Values of minimum direct gap and volume per atom for crystals of three elements

Calculated minimum direct gap and volume per atom are given here for 7 crystals of three elements. The method is PBEsol, and the program is the unnamed code. The mean atomic mass is not a calculated result. It follows from the formula.

| crystal | mean atomic mass (u) | minimum direct gap (eV) | volume per atom (Å³) |
|---|---|---|---|
| AlIn2As3 (P3m1) | 80.23 | 0.173 | 26.31 |
| Mg6Te5Se (C2/m) | 71.90 | 0.526 | 24.82 |
| LiAgCl2 (R-3m) | 46.43 | 2.891 | 18.48 |
| Cd2As2O7 (C2/m) | 44.24 | 2.178 | 13.72 |
| KBrO3 (R3m) | 33.40 | 3.628 | 16.77 |
| Al4GaP5 (I-4) | 33.25 | 1.932 | 20.40 |
| MgCN2 (P6_3/mmc) | 16.08 | 3.942 | 10.85 |

The volume per atom ranges from 10.85 Å³ for MgCN2 to 26.31 Å³ for AlIn2As3. In most pairs of crystals, the one with the larger volume per atom has the smaller minimum direct gap. The tendency fails for LiAgCl2 and Cd2As2O7. The volume per atom is 18.48 Å³ for LiAgCl2 and 13.72 Å³ for Cd2As2O7. The minimum direct gap is 2.891 eV for LiAgCl2 and 2.178 eV for Cd2As2O7, so that of LiAgCl2 is larger.